# Crystals that contain cobalt: elastic constant C12 and minimum optical phonon frequency

The elastic constant C12 and minimum optical phonon frequency of 14 crystals that contain cobalt are collected here. Each value is the result of a calculation with SevenNet-0 in SevenNet.

```
crystal             C12 (GPa)  min. optical phonon at Γ (cm⁻¹)
Fe2Co2Ni (R3m)          47.60                            62.86
LiSc2Co (Heusler)       48.77                            72.96
Co2CuPd (P4mm)          76.26                           107.58
LaMnCoSi2 (I-4m2)       85.69                           108.12
TiAl8CoCu2 (P422)      109.76                            46.07
Al4Co (R-3m)           112.25                            53.95
ZrCoO3 (R3c)           124.24                           106.02
Fe2Co3Pd3 (R-3m)       169.11                            66.07
CoWSi4 (P4/mmm)        171.26                           135.04
TaMnAlCo (F-43m)       173.09                           145.30
Co4NiGe (P-6m2)        177.71                           -76.12
CoNi3Pt8 (Pm-3m)       183.82                           -41.39
FeCo3Ni3Pd (P-4m2)     186.82                           108.49
AlCo2W (P4/mmm)        204.64                           108.59
```

The minimum optical phonon frequency is highest for TaMnAlCo, at 145.30 cm⁻¹, and lowest for Co4NiGe, at -76.12 cm⁻¹. Between the minimum optical phonon frequency and the elastic constant C12, this table shows no clear connection. Splitting the table helps here. The 4 crystals that contain nickel have a mean minimum optical phonon frequency of 13.46 cm⁻¹, the others one of 94.97 cm⁻¹. A negative frequency in this table stands for an imaginary one. It means the structure is not stable in this form. These are calculated crystals, and the calculations do not show that all of them can be made. Some have never existed outside of paper.